This entry holds the bulk modulus and mean nearest-neighbour distance of 9 crystals of space group Imm2, as calculated with PBEsol in VASP. The mean atomic mass column comes from the formulas, not from the calculations.

```
crystal      mean atomic mass (u)  bulk modulus (GPa)  mean nearest-neighbour distance (Å)
Lu3NiPt2Bi3                177.86                 101                                2.768
Ga2In3As5                   85.85                  60                                2.512
AlCuAg                      66.13                 129                                2.590
Si3Ge2Sn                    58.04                  73                                2.431
AlGa2P3                     43.23                  86                                2.356
GaInBN3                     39.56                 206                                1.834
Al5As2P3                    37.77                  80                                2.387
Si5Ge                       35.51                  90                                2.358
Na2LiN3O6                   15.91                  30                                1.540
```

There is a tendency for mean atomic mass and mean nearest-neighbour distance to go up together, with some exceptions. For AlGa2P3 and Al5As2P3 the order is different: AlGa2P3 has the higher mean atomic mass (43.23 u versus 37.77 u), while its mean nearest-neighbour distance (2.356 Å) is smaller than that of Al5As2P3 (2.387 Å).

GaInBN3 likewise does not follow the pattern when set beside Si5Ge. With 39.56 u against 35.51 u, its mean atomic mass is higher, while its mean nearest-neighbour distance is smaller: 1.834 Å for GaInBN3 and 2.358 Å for Si5Ge. Lu3NiPt2Bi3 has the largest mean nearest-neighbour distance here, at 2.768 Å, and Na2LiN3O6 the smallest, at 1.540 Å.